Below are the lattice parameter c, mean nearest-neighbour distance and density of states near the Fermi level of 6 crystals of space group Immm that contain palladium. All values were calculated with LDA in GPAW.

| crystal | c (Å) | mean nearest-neighbour distance (Å) | DOS within 0.2 eV of the Fermi level (states/eV per atom) |
|---|---|---|---|
| VPd2 | 8.12 | 2.641 | 0.8 |
| NbPd2 | 8.27 | 2.754 | 0.6 |
| TaPd2 | 8.30 | 2.743 | 0.6 |
| Ca2MgPd2 | 8.66 | 2.774 | 0.4 |
| Ca2CdPd2 | 8.39 | 2.774 | 0.4 |
| Ca2AgPd2 | 8.25 | 2.732 | 0.3 |

At the top of the range in lattice parameter c stood Ca2MgPd2 with 8.66 Å, and at the bottom VPd2 with 8.12 Å. On the whole, the lattice parameter c rose with the mean nearest-neighbour distance, though not in every case. One exception was NbPd2: its mean nearest-neighbour distance was larger than that of TaPd2 (2.754 Å against 2.743 Å), yet its lattice parameter c was smaller (8.27 Å against 8.30 Å). The mean lattice parameter c was 8.43 Å for the 3 crystals that contain calcium, against 8.23 Å for the rest. Along VPd2 8.12 Å, NbPd2 8.27 Å, TaPd2 8.30 Å, with one element stepping down its group, each step raised the lattice parameter c.